**Distance to the site's neighbours, gap between filled and empty levels and change in volume per atom of point defects in crystals that contain oxygen**

The table lists distance to the site's neighbours, gap between filled and empty levels and change in volume per atom for 8 point defects in crystals that contain oxygen, calculated with r2SCAN0 in the unnamed plane-wave code.

<table>
<tr><th>crystal</th><th>crystal structure</th><th>defect</th><th>mean distance to neighbours (Å)</th><th>gap between filled and empty levels (eV)</th><th>change in volume (%)</th></tr>
<tr><td>YGaO3</td><td>Pnma</td><td>Al-doped, cell of 40 atoms</td><td>1.918</td><td>7.6</td><td>-0.832</td></tr>
<tr><td>Ba3SrTa2O9</td><td>P6_3/m</td><td>S-doped, cell of 30 atoms</td><td>2.662</td><td>5.2</td><td>1.817</td></tr>
<tr><td>InGaZnO4</td><td>R3m</td><td>Fe-doped, cell of 49 atoms</td><td>1.948</td><td>4.1</td><td>0.310</td></tr>
<tr><td>Na3InP2O8</td><td>C2/m</td><td>Si-doped, cell of 56 atoms</td><td>1.619</td><td>3.6</td><td>0.705</td></tr>
<tr><td>ZnSnO3</td><td>R-3</td><td>Se-doped, cell of 40 atoms</td><td>2.469</td><td>2.7</td><td>2.224</td></tr>
<tr><td>CaNi4O8</td><td>R-3m</td><td>S-doped, cell of 26 atoms</td><td>2.164</td><td>2.6</td><td>1.577</td></tr>
<tr><td>LaGaS2O</td><td>Pbcm</td><td>As-doped, cell of 40 atoms</td><td>2.322</td><td>2.1</td><td>4.320</td></tr>
<tr><td>GeO2</td><td>P4_2/mnm</td><td>Na-doped, cell of 48 atoms</td><td>2.078</td><td>0.5</td><td>2.767</td></tr>
</table>

- In general, where the gap between filled and empty levels is larger, the change in volume per atom is smaller.
- S-doped Ba3SrTa2O9 and Si-doped Na3InP2O8 deviate from this tendency. S-doped Ba3SrTa2O9 has the larger gap between filled and empty levels of the two (5.2 eV against 3.6 eV), yet its change in volume per atom is larger than that of Si-doped Na3InP2O8 (1.817 % against 0.705 %).
- The largest value of change in volume per atom is found for As-doped LaGaS2O, the smallest for Al-doped YGaO3. The two values are 4.320 % and -0.832 %.